## Mean nearest-neighbour distance and formation energy of crystals that contain bismuth

Each row gives mean nearest-neighbour distance and formation energy for one of 14 crystals that contain bismuth. The values come from r2SCAN calculations in VASP.

```
crystal,structure,mean nearest-neighbour distance (Å),formation energy (eV/atom)
NbVBi2O8,I-4m2,1.8830,-2.19
Pb4Bi2PN,Amm2,2.7918,0.27
Ga2InBi2As,I-4m2,2.6685,-0.10
TiRu2BiO6,R3,2.0172,-1.59
GaBiTe3,C2/m,2.8725,0.00
K3TaBi2O9,P4/mmm,2.2081,-1.80
Cs3Ag3Bi2,P-6m2,3.2872,0.15
Si2Bi2O7,Fd-3m,1.9348,-2.01
Os2Bi2O7,Fd-3m,2.0707,-1.14
Ba2Ag2BiSb,P-6m2,3.1153,-0.86
Na2Bi2S3O,Imm2,2.6047,-0.91
Li2BiSbO4,Pmma,2.1395,-1.57
Th2BiPTe2,P-4m2,3.1808,-1.15
In2BiN,P4/nmm,2.4788,0.23
```

For Pb4Bi2PN the formation energy is 0.27 eV/atom, the highest value here. For NbVBi2O8 it is -2.19 eV/atom, the lowest value. Where the mean nearest-neighbour distance is larger, the formation energy is mostly higher too. Th2BiPTe2 and In2BiN go against this tendency. Th2BiPTe2 has the larger mean nearest-neighbour distance of the two (3.1808 Å against 2.4788 Å). Yet its formation energy is lower: -1.15 eV/atom against 0.23 eV/atom. Mean formation energy: -1.60 eV/atom for the 7 crystals that contain oxygen, -0.21 eV/atom for the rest.